Below are the mean nearest-neighbour distance, surface energy, band gap and electron affinity of 17 films with (110) faces. All values were calculated with PBEsol using GPAW.

| crystal | crystal structure | film | mean nearest-neighbour distance (Å) | surface energy (J/m²) | band gap (eV) | electron affinity (eV) |
|---|---|---|---|---|---|---|
| Rb2IBr(110) | P4/mmm | 7.1 Å | 3.44 | 0.1 | 4.122 | 1.65 |
| RbI(110) | CsCl type | 12.3 Å | 3.73 | 0.1 | 3.201 | 1.77 |
| SnPbTe2(110) | P4/mmm | 12.7 Å | 2.99 | 0.2 | 0.515 | 3.69 |
| LiGaSe2(110) | I-42d | 4.2 Å | 2.48 | 0.3 | 2.621 | 3.51 |
| Cs2NaFeF6(110) | Fm-3m | 6.1 Å | 2.16 | 0.4 | 1.464 | 4.17 |
| GaBi(110) | zinc blende | 4.5 Å | 2.71 | 0.4 | 0.626 | 3.81 |
| SnSiO4(110) | C222_1 | 5.1 Å | 1.71 | 0.4 | 2.694 | 5.56 |
| CdSe(110) | zinc blende | 6.4 Å | 2.59 | 0.4 | 1.463 | 4.15 |
| CdS(110) | zinc blende | 12.4 Å | 2.48 | 0.4 | 1.458 | 4.52 |
| ZnS(110) | zinc blende | 9.5 Å | 2.28 | 0.5 | 2.387 | 3.64 |
| InAs(110) | zinc blende | 6.5 Å | 2.63 | 0.6 | 0.332 | 4.58 |
| HfGeTe4(110) | Cmc2_1 | 11.5 Å | 2.72 | 0.6 | 0.561 | 4.22 |
| MgGeP2(110) | I-42d | 4.1 Å | 2.29 | 0.7 | 1.338 | 4.31 |
| BaS(110) | rock salt | 6.8 Å | 3.10 | 0.8 | 1.130 | 2.36 |
| CdO(110) | zinc blende | 7.2 Å | 2.12 | 0.8 | 0.608 | 5.20 |
| YAuSn(110) | half-Heusler | 4.7 Å | 2.77 | 1.3 | 0.382 | 3.53 |
| TiO2(110) | I4_1/amd | 6.7 Å | 1.85 | 1.4 | 2.208 | 4.33 |

As a rough rule here, the larger the mean nearest-neighbour distance, the smaller the electron affinity. Compare InAs(110) with Cs2NaFeF6(110). The mean nearest-neighbour distance is larger for InAs(110) (2.63 Å against 2.16 Å), but the electron affinity of InAs(110) is larger (4.58 eV against 4.17 eV). Splitting the table, we find a mean electron affinity of 5.03 eV for the 3 crystals that contain oxygen and 3.56 eV for the others. Of the crystals in the table, SnSiO4(110) has the largest electron affinity, at 5.56 eV, and Rb2IBr(110) the smallest, at 1.65 eV.